# Screening sheets that contain tin by ionisation energy and electron affinity

Here we give the ionisation energy and electron affinity for 14 sheets that contain tin. These are calculated values, obtained with LDA in GPAW. Before these calculations, all structures were relaxed with a different method, r2SCAN+D3(BJ).

```
crystal            form  ionisation energy (eV)  electron affinity (eV)
GeSnSe4        2 layers                   5.779                    5.73
HfSn2S6        2 layers                   6.725                    5.93
SnH4N2F2       2 layers                   6.126                    2.75
Sn2Se3S        2 layers                   6.220                    5.54
TiSn3SeS7  single layer                   6.635                    6.22
Hf2SnS6    single layer                   6.737                    5.77
Sn3Se4S2       2 layers                   6.263                    5.56
BaSnF4         2 layers                   5.847                    2.49
SnF4           3 layers                  10.977                    7.47
PtSnSe2S2      2 layers                   6.061                    5.02
ZrHfSn2S8  single layer                   6.781                    5.59
ZrSnS4         2 layers                   6.725                    6.70
ZrSn2S6        2 layers                   6.765                    5.98
SnPbI6         2 layers                   6.330                    5.59
```

The ionisation energy ranges from 5.779 eV for GeSnSe4 to 10.977 eV for SnF4. In this set, a larger electron affinity generally comes with a higher ionisation energy, although the relation is not strict. The rule does not hold for every pair. Although TiSn3SeS7 has the larger electron affinity (6.22 eV, compared with 5.59 eV for ZrHfSn2S8), its ionisation energy of 6.635 eV is lower than the 6.781 eV of ZrHfSn2S8. GeSnSe4 and Sn2Se3S also go against the tendency: GeSnSe4 has the larger electron affinity (5.73 eV against 5.54 eV), yet its ionisation energy is lower than that of Sn2Se3S (5.779 eV against 6.220 eV). Averaged over the 3 crystals that contain fluorine, the ionisation energy is 7.650 eV. For the remaining crystals the mean is 6.456 eV.